For 17 crystals of space group R-3 we computed the minimum direct gaps with PBEsol in VASP, and the results are collected in the table. We did not relax the structures with the same method. They had been relaxed with PBE before these calculations. The mean atomic mass is not a calculated property here. It is taken straight from the composition given by the formula.

| crystal | minimum direct gap (eV) | mean atomic mass (u) |
|---|---|---|
| La2TiPbO6 | 2.14 | 62.89 |
| GaInS3 | 0.37 | 56.14 |
| BaPtF6 | 2.57 | 55.80 |
| LiBiO3 | 1.27 | 52.78 |
| Y6WO12 | 3.16 | 47.86 |
| La4Ti3O12 | 2.94 | 46.91 |
| Y6TeO12 | 2.73 | 44.90 |
| Y6MoO12 | 2.39 | 43.23 |
| KSbO3 | 2.72 | 41.77 |
| CaSnO3 | 3.13 | 41.36 |
| Li2TaSbO6 | 3.23 | 41.26 |
| Na2TaAsO6 | 2.44 | 39.78 |
| MgSnO3 | 2.70 | 38.20 |
| BaTiF6 | 4.82 | 37.40 |
| InCuC2O6 | 0.23 | 29.84 |
| LiNbO3 | 3.85 | 29.57 |
| TiVO3 | 0.46 | 29.36 |

Among these crystals, InCuC2O6 has the smallest minimum direct gap, 0.23 eV, while BaTiF6 has the largest minimum direct gap, 4.82 eV. Knowing the mean atomic mass of a crystal in this table tells you little about its minimum direct gap. InCuC2O6 and LiNbO3 have almost the same mean atomic mass, 29.84 u and 29.57 u, but their minimum direct gap differs clearly, 0.23 eV against 3.85 eV.